Here we summarize PBEsol calculations in Quantum ESPRESSO of the work function, surface energy and density of states near the Fermi level for 9 films with (010) faces.

| crystal | crystal structure | film | work function (eV) | surface energy (J/m²) | DOS within 0.2 eV of the Fermi level (states/eV per atom) |
|---|---|---|---|---|---|
| TcO2(010) | P2_1/c | 4.8 Å | 5.34 | 1.735 | 0.5 |
| PtRu5(010) | Pmmn | 19.3 Å | 5.32 | 3.342 | 1.0 |
| Ta3Mo2(010) | Fmmm | 6.9 Å | 4.83 | 2.870 | 1.1 |
| Ag2W3(010) | Fmmm | 8.9 Å | 4.75 | 2.316 | 0.8 |
| TiGe2(010) | Fddd | 4.3 Å | 4.66 | 1.654 | 0.7 |
| CuAuSn2(010) | Pnnm | 3.6 Å | 4.41 | 0.665 | 0.5 |
| ZrIr2MoSi2(010) | Pmc2_1 | 21.7 Å | 3.91 | 2.801 | 0.6 |
| ZrWSi(010) | Ima2 | 12.5 Å | 3.48 | 2.938 | 0.8 |
| HfTiN2(010) | Pmmn | 8.8 Å | 2.49 | 1.615 | 0.4 |

As a rule, the density of states near the Fermi level is higher where the surface energy is higher, with some exceptions. Compare TcO2(010) and TiGe2(010). The surface energy is higher for TcO2(010) (1.735 J/m² against 1.654 J/m²), but the density of states near the Fermi level of TcO2(010) is lower (0.5 states/eV per atom against 0.7 states/eV per atom), contrary to the trend. The density of states near the Fermi level spans from 0.4 states/eV per atom for HfTiN2(010) to 1.1 states/eV per atom for Ta3Mo2(010).